**Results on minimum direct gaps for crystals of space group P3m1**

Calculations with r2SCAN+rVV10 in VASP 6.6.1 have now been completed for 11 crystals of space group P3m1, and the table presents the resulting minimum direct gaps. Before the present calculations, PBE+D3(BJ) had been used to relax the crystal structures. The mean atomic mass listed in the table is not a result of the calculations but follows directly from the chemical formula.

| crystal | minimum direct gap (eV) | mean atomic mass (u) |
|---|---|---|
| Hf3Se2S4 | 1.66 | 91 |
| CdTe | 1.44 | 120 |
| ZrSnS4 | 1.82 | 56 |
| Ga8Te2Se3S3 | 0.63 | 72 |
| WMo3Se2S6 | 0.95 | 68 |
| In8Te2Se3S3 | 0.56 | 94 |
| Al8Te2Se3S3 | 1.73 | 50 |
| Mo4Te3Se5 | 0.98 | 97 |
| ZrSnSeS3 | 1.57 | 64 |
| Al4Se3S | 2.68 | 47 |
| Ga5In3Te3Se5 | 0.17 | 92 |

Where the mean atomic mass is higher, the minimum direct gap is usually smaller. This does not hold for CdTe and Ga8Te2Se3S3. The mean atomic mass is 120 u for CdTe and 72 u for Ga8Te2Se3S3, while the minimum direct gap is 1.44 eV and 0.63 eV, so the minimum direct gap of CdTe is larger. A further exception is found for Hf3Se2S4 and WMo3Se2S6. The mean atomic mass of Hf3Se2S4 is higher (91 u against 68 u), yet its minimum direct gap is larger than that of WMo3Se2S6 (1.66 eV against 0.95 eV). An almost identical mean atomic mass, 91 u for Hf3Se2S4 and 92 u for Ga5In3Te3Se5, does not lead to a similar minimum direct gap. The values are 1.66 eV and 0.17 eV.